# Calculated density of states near the Fermi level, volume per atom and formation energy for crystals of space group C2/m that contain nitrogen

The density of states near the Fermi level, volume per atom and formation energy shown for the following 11 crystals of space group C2/m that contain nitrogen were obtained by calculation, with PBEsol as the method and VASP as the code.

```
crystal	DOS within 0.2 eV of the Fermi level (states/eV per atom)	volume per atom (Å³)	formation energy (eV/atom)
La5PN4	0.11	19.90	-1.3640
La5AsN4	0.13	20.37	-1.3436
La5SbN4	0.19	21.94	-1.2795
Zr2HfTiN4	0.36	11.11	-1.9442
HfMo3N4	0.37	10.23	-0.8890
TaNb4N5	0.41	10.54	-1.2024
ZrNb4N5	0.41	10.75	-1.3708
Ti2TaNb2N5	0.42	10.04	-1.5082
Ta2Nb2VN5	0.47	10.16	-1.1630
Hf6Al2CN	0.51	16.63	-0.8496
ZrRu3N4	0.59	9.99	-0.1278
```

As a rule, the density of states near the Fermi level is lower where the volume per atom is larger, though the trend is not strict. Compare Hf6Al2CN with HfMo3N4: the volume per atom is 16.63 Å³ for Hf6Al2CN and 10.23 Å³ for HfMo3N4, so Hf6Al2CN has the larger volume per atom. Its density of states near the Fermi level, however, is higher, 0.51 states/eV per atom against 0.37 states/eV per atom. The density of states near the Fermi level ranges from 0.11 states/eV per atom for La5PN4 to 0.59 states/eV per atom for ZrRu3N4.